**Results for volume per atom and formation energy of crystals of three elements**

This table contains 17 crystals of three elements. Their volume per atom and formation energy were computed in CP2K with PBE.

<table>
<tr><th>crystal</th><th>structure</th><th>volume per atom (Å³)</th><th>formation energy (eV/atom)</th></tr>
<tr><td>TiWO4</td><td>Pnc2</td><td>10.9</td><td>-2.392</td></tr>
<tr><td>Al3B5As8</td><td>Pm</td><td>17.4</td><td>0.126</td></tr>
<tr><td>Al3SbAs2</td><td>C222</td><td>25.8</td><td>-0.376</td></tr>
<tr><td>HfW2O6</td><td>C2</td><td>14.1</td><td>-2.162</td></tr>
<tr><td>Sc3Ga2N5</td><td>I4/mmm</td><td>10.9</td><td>-1.192</td></tr>
<tr><td>VBC2</td><td>P3m1</td><td>9.0</td><td>0.402</td></tr>
<tr><td>Ge4Te3Se</td><td>Pm-3m</td><td>26.3</td><td>-0.127</td></tr>
<tr><td>LaPtGe</td><td>I4_1md</td><td>23.6</td><td>-1.053</td></tr>
<tr><td>Sc3HfN4</td><td>Pm-3m</td><td>11.4</td><td>-2.062</td></tr>
<tr><td>ZnHg2S3</td><td>I-4m2</td><td>24.7</td><td>-0.376</td></tr>
<tr><td>CoPtO2</td><td>R-3m</td><td>10.6</td><td>-0.832</td></tr>
<tr><td>ZrAlC2</td><td>P4/mmm</td><td>11.7</td><td>0.001</td></tr>
<tr><td>TaZn2Ru</td><td>Heusler</td><td>14.7</td><td>0.095</td></tr>
<tr><td>Cd5Se2S3</td><td>R3m</td><td>27.8</td><td>-0.676</td></tr>
<tr><td>TaVS5</td><td>I4mm</td><td>31.8</td><td>-0.471</td></tr>
<tr><td>Al3Sb2P</td><td>Cm</td><td>26.8</td><td>-0.297</td></tr>
<tr><td>NaLiO</td><td>Pnma</td><td>10.5</td><td>-1.478</td></tr>
</table>

The largest volume per atom in the table is found for TaVS5 (31.8 Å³), the smallest for VBC2 (9.0 Å³). No consistent trend of the formation energy with the volume per atom could be identified in the table. Averaged over the 3 crystals that contain sulfur, the volume per atom is 28.1 Å³, while the remaining crystals average 16.0 Å³.